### Results for point defects in crystals that contain zirconium, defect formation energy, outward shift of the neighbours and maximum shift of a host atom

Below are 6 point defects in crystals that contain zirconium with their defect formation energy, outward shift of the neighbours and maximum shift of a host atom. The values were calculated with SevenNet-l3i5+D3(BJ), using SevenNet 0.13.0.

| crystal | crystal structure | defect | defect formation energy (eV) | mean outward shift of neighbours (Å) | max. shift of a host atom (Å) |
|---|---|---|---|---|---|
| Zr3Se4S2 | P-3m1 | Se-on-S antisite, cell of 36 atoms | 0.5 | 0.0 | 0.05 |
| ZrSiO4 | Imm2 | Si vacancy, cell of 35 atoms | 13.1 | −0.2 | 2.00 |
| ZrHf3Se3S5 | Cm | Se-on-S antisite (site 2 of 5), cell of 24 atoms | 0.5 | 0.0 | 0.04 |
| ZrHf2TiO8 | Pm | Hf vacancy (site 1 of 2), cell of 23 atoms | 16.3 | 0.2 | 0.46 |
| ZrHfSi2O8 | I-4m2 | Zr-on-Si antisite (site 2 of 2), cell of 36 atoms | 1.9 | 0.3 | 0.29 |
| ZrHfTiGeO8 | I-4 | O vacancy (next to 1 Ge), cell of 23 atoms | 3.9 | −0.3 | 0.32 |

On the whole, the defect formation energy is higher where the maximum shift of a host atom is larger. An exception is the Si vacancy in ZrSiO4: its maximum shift of a host atom is larger than that of the Hf vacancy in ZrHf2TiO8 (2.00 Å against 0.46 Å), yet its defect formation energy is lower (13.1 eV against 16.3 eV).